**Results for point defects in crystals that contain sulfur: maximum shift of a host atom, density of states near the Fermi level and outward shift of the neighbours**

The table lists maximum shift of a host atom, density of states near the Fermi level and outward shift of the neighbours for 13 point defects in crystals that contain sulfur, calculated with PBEsol in the unnamed plane-wave code.

```
crystal,crystal structure,defect,max. shift of a host atom (Å),DOS within 0.4 eV of the Fermi level (states/eV per atom),mean outward shift of neighbours (Å)
TaAgS3,Cmcm,"Ta-on-Ag antisite, cell of 30 atoms",0.60,0.26,-0.19
Pd4S,P-42_1c,"S vacancy, cell of 39 atoms",0.23,0.72,-0.09
ZnCuS2,P3m1,"Cu-on-Zn antisite, +2% biaxial strain in the (0001) plane, cell of 36 atoms",0.08,0.56,-0.06
Cu3AsS4,P-43m,"Cu vacancy, cell of 31 atoms",0.12,0.46,-0.06
Ga2In2Te5S,Cm,"Ga vacancy (site 2 of 2), cell of 29 atoms",1.00,0.21,-0.05
Mo4Te6SeS,–,"Te vacancy (site 3 of 6), sheet, cell of 23 atoms",0.23,0.39,-0.02
TaWMoS6,–,"S vacancy (next to 1 Ta and 2 W), sheet, cell of 26 atoms",0.07,0.43,0.00
NbWSe2S2,–,"Se-on-S antisite (next to 1 Nb and 2 W), sheet, cell of 36 atoms",0.06,0.48,0.02
Nb3CrS6,P6_322,"S vacancy, cell of 39 atoms",0.09,0.29,0.02
Co3S4,Fd-3m,"Co-on-S antisite, cell of 28 atoms",0.08,0.72,0.07
VWS4,–,"S vacancy (next to 2 V and 1 W), sheet, cell of 35 atoms",0.47,0.40,0.18
CoSbS,Pmn2_1,"Sb-on-Co antisite, cell of 24 atoms",0.36,0.35,0.28
In2Co3S2,R-3m,"In-on-Co antisite, cell of 28 atoms",0.54,0.55,0.48
```

In this table, the density of states near the Fermi level and the outward shift of the neighbours are not related in any clear way.